### Table of formation energy, phonon-limited electron mobility at 300 K and effective electron mass, crystals of three elements

For 13 crystals of three elements, the formation energy, phonon-limited electron mobility at 300 K and effective electron mass were calculated with r2SCAN in VASP. The values are given below. The mobility also draws on other calculations: HSE06 bands from VASP, and GGA electron–phonon couplings from Quantum ESPRESSO.

```json
[
  {"crystal": "BaSrSi (half-Heusler)", "formation energy (eV/atom)": -0.42, "electron mobility at 300 K (cm²/(V s))": 19, "electron mass (mₑ)": 1.1},
  {"crystal": "ZrIrSb (half-Heusler)", "formation energy (eV/atom)": -1.13, "electron mobility at 300 K (cm²/(V s))": 90, "electron mass (mₑ)": 0.4},
  {"crystal": "ScPdSb (half-Heusler)", "formation energy (eV/atom)": -1.15, "electron mobility at 300 K (cm²/(V s))": 96, "electron mass (mₑ)": 0.8},
  {"crystal": "Al2SeS2 (Imm2)", "formation energy (eV/atom)": -1.16, "electron mobility at 300 K (cm²/(V s))": 120, "electron mass (mₑ)": 0.4},
  {"crystal": "MgCdO2 (R3m)", "formation energy (eV/atom)": -1.99, "electron mobility at 300 K (cm²/(V s))": 201, "electron mass (mₑ)": 0.2},
  {"crystal": "ScAsO4 (Cmmm)", "formation energy (eV/atom)": -2.36, "electron mobility at 300 K (cm²/(V s))": 213, "electron mass (mₑ)": 0.4},
  {"crystal": "AlGeP (P3m1)", "formation energy (eV/atom)": -0.43, "electron mobility at 300 K (cm²/(V s))": 326, "electron mass (mₑ)": 0.4},
  {"crystal": "Al2CO (I-42d)", "formation energy (eV/atom)": -1.47, "electron mobility at 300 K (cm²/(V s))": 380, "electron mass (mₑ)": 0.4},
  {"crystal": "HfRuTe (half-Heusler)", "formation energy (eV/atom)": -0.73, "electron mobility at 300 K (cm²/(V s))": 652, "electron mass (mₑ)": 0.2},
  {"crystal": "Al4PN3 (Pm)", "formation energy (eV/atom)": -1.20, "electron mobility at 300 K (cm²/(V s))": 682, "electron mass (mₑ)": 0.3},
  {"crystal": "InBN2 (P-4m2)", "formation energy (eV/atom)": -0.10, "electron mobility at 300 K (cm²/(V s))": 695, "electron mass (mₑ)": 0.2},
  {"crystal": "GaAlN2 (Pmn2_1)", "formation energy (eV/atom)": -1.18, "electron mobility at 300 K (cm²/(V s))": 915, "electron mass (mₑ)": 0.3},
  {"crystal": "Al2BAs3 (P3m1)", "formation energy (eV/atom)": -0.25, "electron mobility at 300 K (cm²/(V s))": 1556, "electron mass (mₑ)": 0.1}
]
```

Phonon-limited electron mobility at 300 K: maximum for Al2BAs3 (1556 cm²/(V s)), minimum for BaSrSi (19 cm²/(V s)). A larger effective electron mass tends to go with a lower phonon-limited electron mobility at 300 K, though not in every case. Against the tendency, the phonon-limited electron mobility at 300 K of Al2CO is higher than that of MgCdO2 (380 cm²/(V s) against 201 cm²/(V s)), although Al2CO has the larger effective electron mass (0.4 mₑ against 0.2 mₑ). Mean phonon-limited electron mobility at 300 K: 764 cm²/(V s) for the 3 crystals that contain nitrogen, 365 cm²/(V s) for all others.